This table holds calculated values, not measured ones: the mean nearest-neighbour distance and density of 10 crystals that contain rhenium, obtained with PBE in GPAW. Unlike the other columns, the mean atomic mass follows from the formula alone.

```
crystal            mean nearest-neighbour distance (Å)  density (g/cm³)  mean atomic mass (u)
Re3P2S3 (P-62m)                                 2.3668            9.826                 89.59
K2ReBr3Cl3 (R3m)                                2.7021            3.651                 67.83
K2ReICl5 (I4mm)                                 2.6959            3.392                 63.17
ReMo3Sb2S4 (Pm)                                 2.4516            7.286                 84.58
ReMoO5 (Cc)                                     1.8870            7.304                 51.74
SrCaRe2Bi4 (P4mm)                               3.0144           10.207                167.00
ReB2 (P6_3/mmc)                                 1.9606           12.555                 69.28
TiRe7 (P2/m)                                    2.6493           18.627                168.92
ReW3 (P4_2/mmc)                                 2.5936           19.102                184.43
RuRe5 (P-62m)                                   2.7291           19.421                172.02
```

A higher mean atomic mass usually goes with a higher density here. Re3P2S3 and ReB2 go against this: with 89.59 u against 69.28 u, Re3P2S3 has the higher mean atomic mass, while its density (9.826 g/cm³) is lower than that of ReB2 (12.555 g/cm³). Compared with ReB2, Re3P2S3 has the heavier atoms and still the lower density, because its volume per atom of 15.14 Å³ exceeds the 9.16 Å³ of ReB2. A further exception is K2ReBr3Cl3. Its mean atomic mass is higher than that of ReMoO5 (67.83 u against 51.74 u), yet its density is lower (3.651 g/cm³ against 7.304 g/cm³). The volume per atom explains why K2ReBr3Cl3 is less dense than ReMoO5 despite its heavier atoms. It is 30.85 Å³ for K2ReBr3Cl3 but only 11.76 Å³ for ReMoO5. The mean atomic mass of SrCaRe2Bi4 (167.00 u) is close to that of TiRe7 (168.92 u). Their densities, however, differ clearly, at 10.207 g/cm³ and 18.627 g/cm³.

Volumes calculated with PBE are usually a little larger than measured ones, which makes the densities slightly too low.